## A look at the change in volume per atom, substitution energy and density of states near the Fermi level of iron-doped crystals

I ran rev-vdW-DF2 calculations in VASP for 20 iron-doped crystals, and the table collects the resulting change in volume per atom, substitution energy and density of states near the Fermi level.

| crystal | crystal structure | defect | change in volume (%) | substitution energy (eV) | DOS within 0.4 eV of the Fermi level (states/eV per atom) |
|---|---|---|---|---|---|
| TiPtS4 | P-3m1 | Fe-doped, cell of 24 atoms | −2.7 | 3.63 | 0.303 |
| TaMoSe2S2 | P-6m2 | Fe-doped, cell of 24 atoms | −2.5 | 1.77 | 0.282 |
| NbWS4 | P-6m2 | Fe-doped, cell of 24 atoms | −2.4 | 1.51 | 0.196 |
| NbWTe2S2 | P-6m2 | Fe-doped, cell of 24 atoms | −2.3 | 0.33 | 0.523 |
| Pt4Se7S | Pm | Fe-doped, cell of 24 atoms | −2.3 | 0.24 | 0.368 |
| Pt4Se5S3 | P3m1 | Fe-doped, cell of 36 atoms | −2.2 | 0.15 | 0.278 |
| NbMoTeSe3 | P3m1 | Fe-doped, cell of 24 atoms | −1.6 | 1.01 | 0.285 |
| Pt3TeSe5 | P31m | Fe-doped, cell of 27 atoms | −1.5 | 0.34 | 0.386 |
| PtSe2 | CdI2 type | Fe-doped, cell of 27 atoms | −1.5 | 0.33 | 0.355 |
| Pt3TeSe2S3 | Cm | Fe-doped, cell of 27 atoms | −1.4 | 0.26 | 0.324 |
| VMoS4 | P-6m2 | Fe-doped, cell of 24 atoms | −1.4 | 1.05 | 0.186 |
| NbMoSe3S | P3m1 | Fe-doped, cell of 36 atoms | −1.2 | 2.11 | 0.516 |
| NbW2MoS8 | Pmm2 | Fe-doped, cell of 24 atoms | −1.2 | 2.54 | 0.402 |
| TaWTeSe3 | P3m1 | Fe-doped, cell of 24 atoms | −1.0 | 1.12 | 0.490 |
| Pt3Te2Se4 | P3m1 | Fe-doped, cell of 36 atoms | −0.9 | 0.44 | 0.363 |
| TaWTe4 | P-6m2 | Fe-doped, cell of 24 atoms | −0.9 | 0.66 | 0.557 |
| NbMoTe2Se2 | P3m1 | Fe-doped, cell of 24 atoms | −0.9 | 1.62 | 0.591 |
| HfVTe4 | P2/m | Fe-doped, cell of 24 atoms | −0.8 | 1.10 | 0.627 |
| HfVS4 | P-3m1 | Fe-doped, cell of 24 atoms | −0.6 | 1.90 | 0.484 |
| NiTeSe | P3m1 | Fe-doped, cell of 27 atoms | 0.2 | 0.32 | 0.556 |

- There is no obvious pattern connecting the density of states near the Fermi level with the substitution energy in this set.
- Of all the crystals in the table, Fe-doped TiPtS4 has the highest substitution energy, 3.63 eV. The lowest substitution energy, 0.15 eV, belongs to Fe-doped Pt4Se5S3.
- Fe-doped TaMoSe2S2 and Fe-doped Pt4Se5S3 have almost the same density of states near the Fermi level, 0.282 states/eV per atom and 0.278 states/eV per atom, but clearly different substitution energies: 1.77 eV and 0.15 eV.